The table below lists the effective hole mass and minimum direct gap of 8 crystals of four elements, as they were calculated with r2SCAN+D3(BJ) in VASP 6.6.1.

```
crystal           hole mass (mₑ)  minimum direct gap (eV)
AlGePS (P3m1)              0.451                     2.17
MgZnSn2O4 (P4mm)           0.640                     1.71
ZrSn2SeS5 (P3m1)           0.607                     1.51
InBAsN (Amm2)              0.252                     1.28
WMoTeSe3 (P3m1)            1.168                     0.85
BiSbTe2Se (C2)             0.409                     0.75
InB5P3N3 (Amm2)            0.195                     0.69
WMoSe2S2 (P-6m2)           0.765                     0.67
```

The values of the minimum direct gap spanned the range between WMoSe2S2, with 0.67 eV, and AlGePS, with 2.17 eV. The values of the minimum direct gap were scattered without a clear pattern when set against the effective hole mass. Averaged over the 4 crystals that contain selenium, the minimum direct gap came to 0.95 eV, against 1.46 eV for the remaining crystals.